Summary of calculated change in volume per atom and distance to the site's neighbours in point defects in crystals that contain magnesium

For 11 point defects in crystals that contain magnesium, the table gives the change in volume per atom and distance to the site's neighbours. These are calculated values, obtained with SevenNet-l3i5+D3(BJ) in SevenNet.

```
crystal	crystal structure	defect	change in volume (%)	mean distance to neighbours (Å)
MgZn3O4	I222	Cl-doped, −1.5% biaxial strain in the (100) plane, cell of 32 atoms	2.84	2.35
MgZn2CdS4	Amm2	Bi-doped, cell of 32 atoms	2.29	2.73
Mg2PN3	Cmc2_1	Sb-doped, cell of 72 atoms	2.25	1.96
MgTe	zinc blende	3.7% Sb	0.67	2.98
Mg3SeS2	P3m1	Ag-doped, cell of 24 atoms	0.48	2.56
MgO	rock salt	Cu-doped, cell of 32 atoms	0.47	2.12
Mg3Nb6O11	P-3m1	W-doped, cell of 40 atoms	-0.09	2.19
MgZnCdO3	P3m1	Li-doped, cell of 24 atoms	-0.43	2.03
KMgAs	Pmmn	Li-doped, −3% biaxial strain in the (100) plane, cell of 24 atoms	-0.44	2.71
MgSe	wurtzite	2.78% S	-0.44	2.46
BaMg2Bi2	P-3m1	Se-doped, cell of 30 atoms	-1.42	2.85
```

Sorting the crystals by change in volume per atom does not put them in any recognizable order of distance to the site's neighbours. The crystals Bi-doped MgZn2CdS4 and Sb-doped Mg2PN3 have nearly the same change in volume per atom, 2.29 % and 2.25 %, but clearly different values of distance to the site's neighbours, 2.73 Å and 1.96 Å. The mean distance to the site's neighbours is 2.17 Å for the 4 crystals that contain oxygen and 2.61 Å for all others.